This table holds calculated bulk modulus and lattice parameter a for 12 crystals of the CsCl type. The method was SevenNet-0, run in SevenNet 0.13.0.

```
crystal  bulk modulus (GPa)   a (Å)
LiGd                  31.52  3.7528
GdAg                  64.66  3.6827
GdCu                  67.19  3.5089
RbF                   21.51  3.4601
ScAl                  87.06  3.3830
NbW                  248.30  3.2435
AlIr                 236.77  3.0185
AlRu                 177.01  3.0072
AlRh                 206.54  3.0043
CoGe                 183.85  2.9152
AlCo                 192.93  2.8550
CrFe                 249.14  2.8346
```

CrFe has the highest bulk modulus in the table, at 249.14 GPa. RbF has the lowest bulk modulus, at 21.51 GPa. On the whole, a crystal with a larger lattice parameter a has a lower bulk modulus. This is a tendency, not a law. NbW is an exception. Its lattice parameter a is larger than that of CoGe (3.2435 Å against 2.9152 Å). Yet its bulk modulus is higher: 248.30 GPa against 183.85 GPa. The same happens with GdAg and RbF. Of the two, GdAg has the larger lattice parameter a: 3.6827 Å as against 3.4601 Å. But the bulk modulus of GdAg is higher than that of RbF, at 64.66 GPa as against 21.51 GPa. Down one group of the periodic table the bulk modulus climbs step by step: AlCo 192.93 GPa, AlRh 206.54 GPa, AlIr 236.77 GPa.